### Results for point defects in crystals that contain zinc: distance to the site's neighbours and change in volume per atom

Each of the 9 point defects in crystals that contain zinc in the table was calculated with PET-OMat-S+D3(BJ) in UPET 0.3.1, and the rows give the resulting distance to the site's neighbours and change in volume per atom.

| crystal | crystal structure | defect | mean distance to neighbours (Å) | change in volume (%) |
|---|---|---|---|---|
| ZnO | wurtzite | 12.5% Al | 1.8115 | 0.1 |
| MgZnO2 | P4/mmm | Li-doped, −1.5% biaxial strain in the (001) plane, cell of 32 atoms | 2.1213 | -0.4 |
| ZnSnO3 | R-3 | In-doped, cell of 40 atoms | 2.1875 | 0.5 |
| MgZn3O4 | Amm2 | F-doped, cell of 32 atoms | 2.2014 | 2.1 |
| ZnCdW2O8 | P2 | 12.5% F | 2.3150 | 3.0 |
| MgZnSe2 | P-4m2 | 25% Fe | 2.4503 | -2.1 |
| ZnCdTe2 | P3m1 | 12.5% As | 2.4758 | -3.1 |
| ZnTe | zinc blende | Bi-doped, cell of 32 atoms | 2.6370 | 0.8 |
| ZnCd2SeS2 | Imm2 | Br-doped, cell of 30 atoms | 2.7961 | 1.3 |

The largest change in volume per atom in this set belongs to ZnCdW2O8 with 12.5% F (3.0 %) and the smallest to ZnCdTe2 with 12.5% As (-3.1 %). Between the change in volume per atom and the distance to the site's neighbours, no consistent trend can be seen here. A mean change in volume per atom of 1.1 % is found for the 5 crystals that contain oxygen, compared with -0.8 % for all others.